Calculated outward shift of the neighbours, maximum shift of a host atom and defect formation energy of point defects in crystals that contain oxygen

Here we give the outward shift of the neighbours, maximum shift of a host atom and defect formation energy of 17 point defects in crystals that contain oxygen. The values come from PBEsol calculations in CP2K 2026.2.

| crystal | crystal structure | defect | mean outward shift of neighbours (Å) | max. shift of a host atom (Å) | defect formation energy (eV) |
|---|---|---|---|---|---|
| Sc2GaInO6 | P-3m1 | Ga-on-Sc antisite, cell of 30 atoms | -0.08 | 0.10 | 3.87 |
| GeO2 | Pa-3 | Ge vacancy, cell of 23 atoms | 0.14 | 0.18 | 5.26 |
| InAgPt3O8 | R3m | O vacancy (site 2 of 4), cell of 25 atoms | -0.06 | 0.06 | 2.63 |
| TiNbO4 | Pmma | Ti vacancy, cell of 23 atoms | 0.19 | 0.46 | 3.50 |
| SrSiO3 | cubic perovskite | Sr vacancy, cell of 39 atoms | 0.02 | 0.08 | 8.51 |
| CaH2CClO3 | C2/m | Ca vacancy, cell of 31 atoms | 0.08 | 0.92 | 8.35 |
| InCu7O4 | C2/m | Cu vacancy (site 2 of 4), cell of 23 atoms | 0.07 | 0.14 | 0.31 |
| HfTi3O8 | P2/m | Ti vacancy (site 1 of 2), cell of 23 atoms | 0.29 | 0.86 | 14.19 |
| IrO2 | P4_2/mnm | Ir vacancy, cell of 23 atoms | 0.10 | 0.13 | 0.05 |
| TiIrO4 | Cmmm | Ti vacancy, cell of 23 atoms | 0.15 | 0.19 | 9.18 |
| Ta2O5 | Pbam | O vacancy (site 1 of 3), cell of 27 atoms | 0.00 | 0.24 | 2.15 |
| ZrHf3O8 | I-42m | O vacancy (next to 1 Hf and 1 Zr), cell of 23 atoms | -0.06 | 0.07 | 6.24 |
| Si3GeO8 | P1 | Ge-on-Si antisite (site 2 of 3), cell of 24 atoms | 0.09 | 0.52 | 3.82 |
| SnPbO3 | cubic perovskite | Pb vacancy, cell of 39 atoms | 0.17 | 0.17 | 4.21 |
| BSbO4 | I-4 | Sb vacancy, cell of 23 atoms | 0.40 | 0.65 | 9.55 |
| Bi2BrClO2 | – | Br-on-Cl antisite, sheet, cell of 24 atoms | 0.00 | 0.01 | 0.26 |
| PdN2O6 | – | O vacancy (site 1 of 3), sheet, cell of 35 atoms | 0.02 | 0.16 | 0.85 |

Of all crystals here, the Ca vacancy in CaH2CClO3 has the largest maximum shift of a host atom. Its value is 0.92 Å. The smallest maximum shift of a host atom belongs to the Br-on-Cl antisite in Bi2BrClO2, with 0.01 Å. Crystals with a larger outward shift of the neighbours mostly have a larger maximum shift of a host atom as well. There are exceptions. Among the departures from this tendency is the Ir vacancy in IrO2. Its outward shift of the neighbours of 0.10 Å exceeds the 0.00 Å of the O vacancy in Ta2O5, whereas its maximum shift of a host atom (0.13 Å) is smaller than the 0.24 Å found for the O vacancy in Ta2O5. Compare the Pb vacancy in SnPbO3 with the Ca vacancy in CaH2CClO3 as well. Their outward shifts of the neighbours are 0.17 Å and 0.08 Å, so the outward shift of the neighbours of the Pb vacancy in SnPbO3 is larger. Their maximum shifts of a host atom are 0.17 Å and 0.92 Å. The maximum shift of a host atom of the Pb vacancy in SnPbO3 is thus smaller, which again goes against the trend. Group the crystals that contain titanium. There are 3 of them, with a mean maximum shift of a host atom of 0.50 Å. The others average 0.24 Å.

All defects here carry no charge. The energies assume that atoms are exchanged with the pure elements.